## Crystals of three elements and their elastic constant C12 and volume per atom

We consider here 8 crystals of three elements, whose elastic constant C12 and volume per atom were computed with MACE-MPA-0+D3(BJ) in MACE and are listed in the table that follows.

| crystal | structure | C12 (GPa) | volume per atom (Å³) |
|---|---|---|---|
| AlBN2 | P3m1 | 148.69 | 8.1 |
| YAlO3 | cubic perovskite | 115.43 | 10.0 |
| B2PN | P-6m2 | 303.45 | 11.6 |
| B6As5N | P31m | 104.47 | 12.5 |
| MgZn4S5 | R3m | 53.97 | 20.1 |
| MgAsSe3 | R-3 | 21.84 | 24.3 |
| SiBiTe3 | P-31m | 20.38 | 31.9 |
| In4I3Cl | P3m1 | 4.07 | 37.5 |

There is a general tendency for the elastic constant C12 to be lower in those crystals whose volume per atom is larger. Compare B2PN with AlBN2. With 11.6 Å³ against 8.1 Å³, B2PN has a larger volume per atom, yet its elastic constant C12 of 303.45 GPa is higher than the 148.69 GPa of AlBN2.

The 3 crystals that contain boron have a mean volume per atom of 10.7 Å³, the remainder one of 24.8 Å³. The volume per atom ranges from 8.1 Å³ for AlBN2 to 37.5 Å³ for In4I3Cl.